### Crystals that contain aluminium: volume per atom, bulk modulus and shear modulus

Below are volume per atom, bulk modulus and shear modulus for 19 crystals that contain aluminium. They come from calculations with PET-OMAD-S, carried out in UPET.

| crystal | structure | volume per atom (Å³) | bulk modulus (GPa) | shear modulus (GPa) |
|---|---|---|---|---|
| AlGaH6 | Imma | 12.1 | 29 | 28.4 |
| AlAgSiTe2Se2 | C2 | 26.7 | 33 | 19.3 |
| AlInBiAs | Pmm2 | 29.8 | 47 | 19.4 |
| Al2In2Sb3P | R3m | 29.3 | 50 | 21.8 |
| Al3Ga2In4Sb3As6 | Cm | 27.1 | 53 | 25.9 |
| Al3Sb2As | P3m1 | 27.0 | 54 | 29.3 |
| AlGa2SbAs2 | Cm | 24.6 | 59 | 33.8 |
| Al2Ga4SbAs5 | Cm | 23.7 | 61 | 35.5 |
| La3YAl8 | P-4m2 | 21.1 | 66 | 37.2 |
| AlGa5As6 | Cm | 22.8 | 66 | 35.8 |
| Al7GaAs4P4 | Pmm2 | 21.6 | 76 | 38.7 |
| Ga3AlAs4 | Pm-3m | 18.5 | 76 | 25.2 |
| TiNbAl10 | R-3 | 15.9 | 94 | 66.8 |
| AlGaAu | half-Heusler | 18.3 | 95 | 19.6 |
| TiAl2Cu | R3m | 14.8 | 101 | 37.5 |
| AlP | NiAs type | 15.9 | 110 | 39.2 |
| YSc2Al2InN6 | P1 | 13.3 | 146 | 52.2 |
| AlN | wurtzite | 10.5 | 193 | 117.0 |
| ScAl3N4 | Pm-3m | 9.2 | 249 | 196.5 |

There is a tendency for the bulk modulus to go down as the volume per atom goes up, with some exceptions. Compare AlGa5As6 and AlGaH6: volume per atom 22.8 Å³ and 12.1 Å³, bulk modulus 66 GPa and 29 GPa. Here the crystal with the larger volume per atom has the higher bulk modulus, against the trend. AlInBiAs has the largest volume per atom here, at 29.8 Å³, and ScAl3N4 the smallest, at 9.2 Å³. Averaged over the 3 crystals that contain nitrogen, the volume per atom is 11.0 Å³. For the rest it is 21.8 Å³.

Some of these crystals exist only on paper, and calculations of this kind cannot show whether all of them can be made.